### Debye temperature and volume per atom of crystals of space group Fdd2

The table lists Debye temperature and volume per atom for 13 crystals of space group Fdd2. All values were calculated with PET-OMat-S in UPET.

| crystal | elastic Debye temperature (K) | volume per atom (Å³) |
|---|---|---|
| Sr3As2 | 182 | 37.54 |
| Eu2AlPd2 | 203 | 23.30 |
| Ca2AlPd2 | 263 | 22.37 |
| Au2O3 | 264 | 13.84 |
| WSiGe | 362 | 14.54 |
| In2O3 | 387 | 12.79 |
| MoSiGe | 463 | 14.53 |
| Nb3AsP2 | 490 | 16.73 |
| TiAlAs | 490 | 16.00 |
| ZrHfN2 | 535 | 11.94 |
| TaNbN2 | 652 | 11.04 |
| NbVN2 | 848 | 9.94 |
| Al2O3 | 865 | 8.60 |

The volume per atom is largest for Sr3As2 (37.54 Å³) and smallest for Al2O3 (8.60 Å³). A larger volume per atom mostly goes with a lower Debye temperature.

Nb3AsP2 does not follow this. Its volume per atom is larger than that of Au2O3, 16.73 Å³ against 13.84 Å³. Yet its Debye temperature is higher: 490 K against 264 K. Of the crystals in the table, 3 contain arsenic. Mean volume per atom of this group: 23.42 Å³. Mean volume per atom of the others: 14.29 Å³.